Listed here are 7 films with (010) faces that contain oxygen together with their electron affinity, band gap and ionisation energy, which were obtained from RPBE calculations in SIESTA. Structural relaxation had been carried out separately with PBEsol, prior to the calculations reported here.

```
crystal	crystal structure	film	electron affinity (eV)	band gap (eV)	ionisation energy (eV)
PbSO3(010)	P2_1/m	10.6 Å	2.636	3.212	5.849
HfSnO4(010)	P2_1/m	3.5 Å	4.556	2.958	7.514
TiO2(010)	P2_1/c	4.9 Å	3.377	2.923	6.299
NbVO5(010)	Cm	3.7 Å	4.203	2.242	6.446
AlInO3(010)	Cc	12.1 Å	4.141	2.229	6.371
MgZn3O4(010)	Cm	8.1 Å	3.384	2.030	5.414
NbGaO4(010)	Cmmm	13.4 Å	5.104	1.861	6.965
```

In most cases, a higher ionisation energy goes together with a larger electron affinity. This does not hold for PbSO3(010) compared with MgZn3O4(010). With a higher ionisation energy, 5.849 eV versus 5.414 eV, PbSO3(010) nonetheless has a smaller electron affinity, 2.636 eV versus 3.384 eV. Of all entries, MgZn3O4(010) has the lowest ionisation energy at 5.414 eV, whereas HfSnO4(010) reaches 7.514 eV, the highest ionisation energy listed.